**Minimum direct gaps for a set of crystals that contain nitrogen**

PW91 calculations performed in FLEUR provide the minimum direct gaps of the 6 crystals that contain nitrogen collected here. The crystal structures used here had previously been relaxed with rev-vdW-DF2. The mean atomic mass is included for reference. It is derived from the formula rather than from the calculations.

\begin{tabular}{lrrr}
\hline
crystal & structure & mean atomic mass (u) & minimum direct gap (eV) \\
\hline
BN & Fmm2 & 12.4 & 4.5 \\
BN & P-6m2 & 12.4 & 4.4 \\
GaN & P6\_3/mmc & 41.9 & 1.7 \\
BN & P6\_3/mmc & 12.4 & 3.5 \\
AuBiNF & P3m1 & 109.7 & 0.8 \\
CuBiNF & P3m1 & 76.4 & 0.8 \\
\hline
\end{tabular}

The 3 crystals that contain boron have a mean minimum direct gap of 4.1 eV, compared with 1.1 eV for the others. Mean atomic mass and minimum direct gap are negatively correlated in this set: crystals whose mean atomic mass is higher mostly have a smaller minimum direct gap.